# Effective electron mass and volume per atom across crystals that contain silicon

Listed are 10 crystals that contain silicon with their effective electron mass and volume per atom, as calculated with r2SCAN+rVV10 in VASP 6.6.1. Mean atomic masses are taken from the formulas, not from the calculations. Not all of these crystals are necessarily possible to make. Calculations like these do not decide this, and some exist only on paper.

```
crystal            electron mass (mₑ)  volume per atom (Å³)  mean atomic mass (u)
SiO2 (P6_422)                    0.52                 13.61                    20
Si2SnO6 (C2)                     0.55                 13.57                    30
CuAgSi4N6 (P-6m2)                0.45                 10.70                    31
SiGeSnO6 (P2)                    0.49                 17.19                    35
SnSiO4 (Cmmm)                    0.30                  9.82                    35
CrSiS3 (R-3)                     0.68                 18.88                    35
SiSnC2 (P-4m2)                   0.30                 12.88                    43
SiSnC2 (P-6m2)                   0.34                 17.03                    43
SiGe (Cm)                        0.27                 21.30                    50
SiPbTeC (R3m)                    0.28                 26.64                    94
```

Where the mean atomic mass is higher, the effective electron mass is mostly smaller. The trend does not hold for CrSiS3 and SiO2. With 35 u against 20 u, the mean atomic mass of CrSiS3 is higher, while its effective electron mass, 0.68 mₑ against 0.52 mₑ, is larger. Of the crystals listed, 3 contain carbon. Their mean effective electron mass is 0.31 mₑ, compared with 0.47 mₑ for the others.